**Results for crystals of space group Fm-3m: phonon-limited resistivity at 300 K, formation energy and volume per atom**

Each row gives phonon-limited resistivity at 300 K, formation energy and volume per atom for one of 10 crystals of space group Fm-3m. The values come from r2SCAN calculations in the unnamed code.

```
crystal  resistivity from phonons at 300 K (μΩ cm)  formation energy (eV/atom)  volume per atom (Å³)
Pt7Sb                                        58.40                     -0.0985                15.909
CuAu7                                         4.37                      0.0036                16.901
InCu7                                         3.90                      0.0429                12.690
InPd7                                        15.80                     -0.2545                15.412
AlRh7                                         8.11                     -0.2848                13.655
Y6Al2C                                       79.64                     -0.4193                25.392
LiPt7                                        11.42                     -0.2778                14.812
Al7Cu                                         6.15                     -0.0165                15.269
YMg3                                         13.55                     -0.1030                24.450
Sc6Al2O                                      63.45                     -0.9842                19.114
```

A higher phonon-limited resistivity at 300 K tends to go with a lower formation energy. This is a tendency, not a strict rule. The tendency does not hold for Pt7Sb and AlRh7. Here Pt7Sb has the higher phonon-limited resistivity at 300 K, 58.40 μΩ cm against 8.11 μΩ cm, but a higher formation energy, -0.0985 eV/atom against -0.2848 eV/atom.